Point defects in crystals that contain oxygen compared by change in volume per atom, distance to the site's neighbours and maximum gap near the Fermi level

The table below lists the calculated change in volume per atom, distance to the site's neighbours and maximum gap near the Fermi level of 8 point defects in crystals that contain oxygen. All values were obtained with WC in SIESTA 5.4.2.

| crystal | crystal structure | defect | change in volume (%) | mean distance to neighbours (Å) | max. gap near the Fermi level (eV) |
|---|---|---|---|---|---|
| SiO2 | C2 | Ga-doped, cell of 24 atoms | -1.2 | 1.84 | 5.536 |
| Cu2O | Pn-3m | N-doped, cell of 24 atoms | -0.6 | 1.80 | 0.536 |
| CaHgSO | P6_3mc | Sc-doped, +1.6% biaxial strain in the (0001) plane, cell of 32 atoms | -0.3 | 2.04 | 0.782 |
| LiNbO3 | R3c | 25% Ru | 0.1 | 2.10 | 1.375 |
| ZnSnO3 | R-3 | 12.5% Ta | 0.5 | 2.01 | 1.339 |
| Cu2PbO2 | C2/c | 25% Zn | 0.8 | 1.92 | 0.201 |
| SrTiO3 | I4/mcm | Au-doped, cell of 40 atoms | 1.5 | 2.06 | 0.429 |
| HfSnO4 | Cmmm | 12.5% F, +3% biaxial strain in the (001) plane | 3.1 | 2.24 | 1.468 |

At the upper end of the distance to the site's neighbours column stands HfSnO4 with 12.5% F with 2.24 Å. At the lower end stands N-doped Cu2O with 1.80 Å. There is a general tendency for the distance to the site's neighbours to be larger in crystals whose change in volume per atom is larger. Against this trend, Cu2PbO2 with 25% Zn has a larger change in volume per atom than Sc-doped CaHgSO (0.8 % versus -0.3 %), and still the distance to the site's neighbours of Cu2PbO2 with 25% Zn is smaller: 1.92 Å against 2.04 Å.